# Net spin moment per atom and Fermi velocity of crystals that contain manganese

This page collects the calculated net spin moment per atom and Fermi velocity of 8 crystals that contain manganese, obtained with PBE in VASP. The geometries used here were relaxed with PBEsol beforehand. The mean atomic mass follows from the formula alone and was not calculated.

\begin{tabular}{lrrrr}
\hline
crystal & structure & net moment per atom (μB) & mean Fermi velocity (×10⁵ m/s) & mean atomic mass (u) \\
\hline
MnNiTe2 & P-3m1 & 0.81 & 4.286 & 92.2 \\
MnFeNiPt & Pmmm & 1.42 & 2.854 & 91.1 \\
Mn2SeS & P3m1 & 2.47 & 1.669 & 55.2 \\
Mn2SeS & P-6m2 & 0.00 & 2.991 & 55.2 \\
Mn2FePt & F-43m & 1.91 & 1.962 & 90.2 \\
MnNi2Sb & Heusler & 0.96 & 4.609 & 73.5 \\
Mn2FePd & P4/mmm & 1.97 & 2.828 & 68.0 \\
Mn2PBr & R-3m & 1.39 & 2.610 & 55.2 \\
\hline
\end{tabular}

Of all entries, Mn2SeS (P3m1) has the largest net spin moment per atom (2.47 μB) and Mn2SeS (P-6m2) the smallest net spin moment per atom (0.00 μB). On the whole, the Fermi velocity is lower where the net spin moment per atom is larger. Compare MnNi2Sb and Mn2SeS (P-6m2): the net spin moment per atom of MnNi2Sb is larger (0.96 μB against 0.00 μB), but its Fermi velocity is higher (4.609 ×10⁵ m/s against 2.991 ×10⁵ m/s).